A comparison of density of states near the Fermi level and Fermi velocity across crystals of space group I4/mmm

This section turns to 9 crystals of space group I4/mmm, whose density of states near the Fermi level and Fermi velocity were computed with LDA as implemented in GPAW 26.7.0 and are listed in the table that follows. Before these calculations were carried out, the crystal structures had been relaxed with a different method, PBE. The column of mean atomic masses stands apart from the rest, as these values follow from the formula rather than from the calculations.

| crystal | DOS within 0.2 eV of the Fermi level (states/eV per atom) | mean atomic mass (u) | mean Fermi velocity (×10⁵ m/s) |
|---|---|---|---|
| VNi2 | 0.80 | 56.1 | 2.267 |
| Ti2Pd | 0.67 | 67.4 | 4.000 |
| CoNi2Pd | 1.35 | 70.7 | 2.501 |
| Ni2Mo | 0.79 | 71.1 | 1.806 |
| ScAg2 | 0.42 | 86.9 | 5.008 |
| WAs2 | 0.81 | 111.2 | 4.752 |
| LuAg2 | 0.36 | 130.2 | 6.589 |
| Hf2Cd | 0.71 | 156.5 | 3.271 |
| PdBi2 | 0.44 | 174.8 | 8.150 |

Within this set, CoNi2Pd has the highest density of states near the Fermi level, at 1.35 states/eV per atom, whereas LuAg2 has the lowest density of states near the Fermi level, at 0.36 states/eV per atom. On the whole, crystals with a higher density of states near the Fermi level tend to have a lower Fermi velocity, although the tendency is not without exceptions. The comparison between CoNi2Pd and Ni2Mo does not fit this picture. The density of states near the Fermi level of CoNi2Pd is 1.35 states/eV per atom, higher than the 0.79 states/eV per atom of Ni2Mo, but the Fermi velocity of CoNi2Pd is higher, at 2.501 ×10⁵ m/s compared with 1.806 ×10⁵ m/s. Another case runs against the trend. Although the density of states near the Fermi level of WAs2 is higher than that of Hf2Cd (0.81 states/eV per atom versus 0.71 states/eV per atom), the Fermi velocity of WAs2 is higher, at 4.752 ×10⁵ m/s compared with 3.271 ×10⁵ m/s. The mean density of states near the Fermi level is 0.98 states/eV per atom among the 3 crystals that contain nickel and 0.57 states/eV per atom among those that do not.